The table below lists the work function and net spin moment per atom of 9 films with (10-10) faces that contain cobalt, all calculated with PBEsol in VASP.

```
crystal,crystal structure,film,work function (eV),net moment per atom (μB)
FeCo(10-10),R-3m,5.7 Å,4.62,2.2
Co(10-10),hcp,8.5 Å,4.86,1.7
Co2Rh(10-10),P-3m1,4.5 Å,5.03,1.3
CoRh(10-10),R-3m,6.0 Å,4.74,1.2
Co2Cu(10-10),P-3m1,6.4 Å,4.58,1.1
CoCu(10-10),NiAs type,8.5 Å,4.88,0.8
AlCo(10-10),R-3m,5.4 Å,4.29,0.4
CoSn(10-10),P6/mmm,6.0 Å,4.40,0.2
TiCoSi(10-10),P-62m,10.3 Å,4.00,0.1
```

The work function ranges from 4.00 eV for TiCoSi(10-10) to 5.03 eV for Co2Rh(10-10). Crystals with a larger work function tend to have a larger net spin moment per atom as well, although the trend is not without exceptions.

The trend does not hold for CoCu(10-10) and FeCo(10-10). With 4.88 eV, CoCu(10-10) has the larger work function (against 4.62 eV for FeCo(10-10)), but its net spin moment per atom is smaller: 0.8 μB against 2.2 μB. Co(10-10) and CoCu(10-10) have nearly the same work function (4.86 eV and 4.88 eV), but clearly different values of net spin moment per atom, 1.7 μB and 0.8 μB.